Below are 8 crystals of space group Pmm2 that contain sulfur. The formation energy, band gap and density in the table come from r2SCAN calculations run in the unnamed plane-wave code.

| crystal | formation energy (eV/atom) | band gap (eV) | density (g/cm³) |
|---|---|---|---|
| Zn4SeS3 | −0.95 | 2.3 | 4.461 |
| Cd4SeS3 | −0.81 | 1.3 | 4.949 |
| MgZn2S3 | −1.21 | 3.0 | 3.379 |
| MgZr2PbS6 | −1.37 | 1.8 | 3.570 |
| Hg4SeS3 | −0.23 | 0.0 | 7.548 |
| CdHgSeS | −0.51 | 0.3 | 6.424 |
| Zr2ZnPbS6 | −1.23 | 1.8 | 3.932 |
| Pb6Te3Se2S | −0.57 | 0.7 | 7.876 |

There is a tendency for the band gap to be smaller where the density is higher. Compare Zn4SeS3 with MgZr2PbS6: at 4.461 g/cm³ against 3.570 g/cm³, the density of Zn4SeS3 is higher, while its band gap of 2.3 eV is larger than the 1.8 eV of MgZr2PbS6. Replacing one element by the next one down its group decreases the band gap at each step: Zn4SeS3 2.3 eV, Cd4SeS3 1.3 eV, Hg4SeS3 0.0 eV.